We list below the mean nearest-neighbour distance, density of states near the Fermi level and formation energy of 9 crystals of space group R3m that contain tin. None of these numbers is measured: all come from PBEsol calculations run in the unnamed plane-wave code.

| crystal | mean nearest-neighbour distance (Å) | DOS within 0.2 eV of the Fermi level (states/eV per atom) | formation energy (eV/atom) |
|---|---|---|---|
| Sc2Al2SnC2 | 2.21 | 0.43 | 0.01 |
| ZnAu2Sn2Pb | 2.76 | 0.38 | -0.12 |
| AgAuSn | 2.83 | 0.31 | 0.01 |
| ZrSnTe3 | 2.85 | 0.25 | -0.39 |
| BaSn3O6 | 2.17 | 0.21 | -1.49 |
| GeSn | 2.60 | 0.17 | 0.09 |
| Ge5Sn3 | 2.55 | 0.12 | 0.08 |
| Si3GeSn | 2.43 | 0.05 | 0.11 |
| GeSnC3 | 1.91 | 0.05 | 1.03 |

Crystals with a higher formation energy mostly have a lower density of states near the Fermi level. One exception: Sc2Al2SnC2 has a higher formation energy than BaSn3O6 (0.01 eV/atom against -1.49 eV/atom), while its density of states near the Fermi level is higher (0.43 states/eV per atom against 0.21 states/eV per atom).